You'll find 15 single layers listed below together with their minimum direct gap, ionisation energy and electron affinity, each calculated with HSE06@PBE using GPAW. Bear in mind that the structures were relaxed with a different method, r2SCAN+D3(BJ), before these runs.

| crystal | minimum direct gap (eV) | ionisation energy (eV) | electron affinity (eV) |
|---|---|---|---|
| Zr2HfSe6 | 2.3 | 6.05 | 4.6 |
| AgBiCl2O | 2.6 | 6.04 | 3.5 |
| PtSn2S6 | 2.8 | 6.93 | 4.6 |
| Cd3Br4Cl2 | 4.7 | 8.16 | 3.6 |
| SiS2 | 3.3 | 6.25 | 3.5 |
| ZnH2O2 | 4.2 | 5.48 | 1.3 |
| ZrHfSe4 | 1.4 | 6.02 | 4.7 |
| CdI2 | 3.6 | 6.88 | 3.6 |
| HgI2 | 2.9 | 6.75 | 3.9 |
| ZnI2 | 3.9 | 6.63 | 2.8 |
| Zr3Se2S4 | 2.5 | 6.64 | 4.7 |
| ZnCdH4O4 | 4.0 | 5.53 | 1.6 |
| Mo2TeS3 | 2.0 | 5.57 | 3.6 |
| As2Se3 | 1.4 | 5.38 | 4.1 |
| AsPTe3 | 1.1 | 4.70 | 4.0 |

Broadly, the larger the minimum direct gap, the smaller the electron affinity, though the rule is not strict. There are exceptions, such as Zr3Se2S4 compared with AsPTe3. The minimum direct gap is larger for Zr3Se2S4, at 2.5 eV rather than 1.1 eV, and yet the electron affinity is larger, at 4.7 eV rather than 4.0 eV. PtSn2S6 is another exception: its minimum direct gap is larger than that of Mo2TeS3 (2.8 eV against 2.0 eV), yet its electron affinity is larger (4.6 eV against 3.6 eV). Cd3Br4Cl2 has the largest minimum direct gap in the table, at 4.7 eV, and AsPTe3 the smallest, at 1.1 eV.